# Fermi velocities of crystals that contain aluminium: calculated values

Listed below are 9 crystals that contain aluminium with their Fermi velocities, calculated in VASP 6.6.1 at the LAK level. All calculations start from structures relaxed earlier with PBE. The calculations do not determine the mean atomic mass, which the formula gives.

```
crystal   structure  mean atomic mass (u)  mean Fermi velocity (×10⁵ m/s)
Al2Ga        I4/mmm                  41.2                           14.05
AlInAsN        Pmm2                  57.7                            7.91
Al2CoPt      P4/mmm                  77.0                            7.63
AlRu      CsCl type                  64.0                            5.67
NbAl           R-3m                  59.9                            4.99
AlIr      CsCl type                 109.6                            4.79
TiAlCoIr       P4mm                  81.5                            3.95
YHfNbAl        Pmm2                  96.8                            2.77
AlRhRu         I4mm                  77.0                            2.70
```

Ordering the crystals by Fermi velocity shows that the mean atomic mass is generally lower where the Fermi velocity is higher. AlIr and AlRhRu depart from this tendency. The Fermi velocity of AlIr is higher (4.79 ×10⁵ m/s against 2.70 ×10⁵ m/s), but its mean atomic mass is higher (109.6 u against 77.0 u). Al2Ga shows the highest Fermi velocity in the table, 14.05 ×10⁵ m/s. The lowest Fermi velocity, 2.70 ×10⁵ m/s, belongs to AlRhRu.